# Formation energy, Young's modulus and bulk modulus in crystals of three elements

With PBEsol in the unnamed plane-wave code, we calculate the formation energy, Young's modulus and bulk modulus of 8 crystals of three elements and list them below.

```
crystal	formation energy (eV/atom)	Young's modulus (GPa)	bulk modulus (GPa)
Hf3MoN4 (Cmmm)	-1.51	434.04	295.03
W2PN3 (Cm)	-0.33	413.70	299.37
FeNi6Pt (P4/mmm)	-0.06	271.78	232.23
ScNbO4 (P2/c)	-3.16	174.21	174.86
CoAuSn8 (C222)	-0.13	83.32	67.88
BaAgAs (P6_3/mmc)	-0.81	81.25	52.40
LiTaF3 (P6_3/mmc)	-1.88	27.86	53.82
CsPbI3 (cubic perovskite)	-1.16	19.50	17.39
```

- Where the Young's modulus is higher, the bulk modulus tends to be higher too.
- The tendency fails for Hf3MoN4 against W2PN3: the Young's modulus of Hf3MoN4 is higher (434.04 GPa versus 413.70 GPa), and still its bulk modulus is lower (295.03 GPa versus 299.37 GPa).
- The Young's modulus ranges from 19.50 GPa for CsPbI3 to 434.04 GPa for Hf3MoN4.